### The change in volume per atom and distance to the site's neighbours of point defects in crystals that contain tin from calculation

Calculations with GPAW at the PBEsol level supply the change in volume per atom and distance to the site's neighbours of the 12 point defects in crystals that contain tin assembled in the table.

| crystal | crystal structure | defect | change in volume (%) | mean distance to neighbours (Å) |
|---|---|---|---|---|
| Si2GeSnO8 | Immm | Ta-doped, cell of 48 atoms | 0.3 | 1.988 |
| Si3Ge5Sn2 | Imm2 | 10% P | −1.2 | 2.367 |
| Si3Ge2Sn | P3m1 | Ga-doped, cell of 24 atoms | 0.3 | 2.442 |
| SiGe2Sn | P3m1 | 16.7% P | −1.1 | 2.474 |
| Si3Ge3Sn2 | P3m1 | 16.7% Al, −1.5% biaxial strain in the (0001) plane | 1.2 | 2.520 |
| LiCdSn | P6_3/mmc | 8.33% Zn | −1.1 | 2.610 |
| SiSn | Imm2 | 16.7% Ge, −1.2% biaxial strain in the (001) plane | 0.8 | 2.611 |
| Sn | P6_3/mmc | 25% As | −7.0 | 2.719 |
| Sn4Te3Se | C2/m | 12.5% Al | −3.1 | 2.872 |
| Sn2TeSe | R-3m | 14.3% As | −0.3 | 2.890 |
| SnPb3Se4 | Pm-3m | 25% Cl | 0.7 | 3.037 |
| SrCaSn | Pnma | 25% Y | −4.2 | 3.611 |

- The distance to the site's neighbours spans the range from 1.988 Å for Ta-doped Si2GeSnO8 to 3.611 Å for SrCaSn with 25% Y.
- No consistent connection between the change in volume per atom and the distance to the site's neighbours emerges from these data.
- The 6 crystals that contain silicon have a mean distance to the site's neighbours of 2.400 Å, compared with 2.957 Å for the remainder.